For 9 crystals that contain nitrogen, the following table gives the band gap and effective hole mass as calculated with LDA in CP2K. The crystal structures had been relaxed beforehand with PBE. We did not calculate the mean atomic mass. It is simply worked out from the chemical formula.

```
crystal    structure  band gap (eV)  mean atomic mass (u)  hole mass (mₑ)
Y4AlInN6        Pmmm           0.85                 48.46            0.41
Ga3InN4           Cm           0.82                 47.50            0.28
SiGe5N8        F-43m           1.76                 35.95            0.71
Sc3AlGaN5        R3m           0.64                 30.16            0.68
Sc2AlN3         Immm           0.39                 26.49            0.39
YAl2BN4         P3m1           1.95                 26.21            0.66
Sc3Al2N5        Immm           0.43                 25.89            0.40
YAl3B2N6        P3m1           2.25                 22.96            0.78
Si2N2O        Cmc2_1           5.43                 20.04            2.12
```

A larger effective hole mass mostly goes with a larger band gap here, although the trend is not strict. Sc3AlGaN5 goes against this: its effective hole mass is larger than that of Y4AlInN6 (0.68 mₑ against 0.41 mₑ), yet its band gap is smaller (0.64 eV against 0.85 eV). If we split the table, the 3 crystals that contain scandium come to a mean band gap of 0.49 eV, against 2.18 eV for all others. Band gaps from LDA are typically smaller than measured band gaps.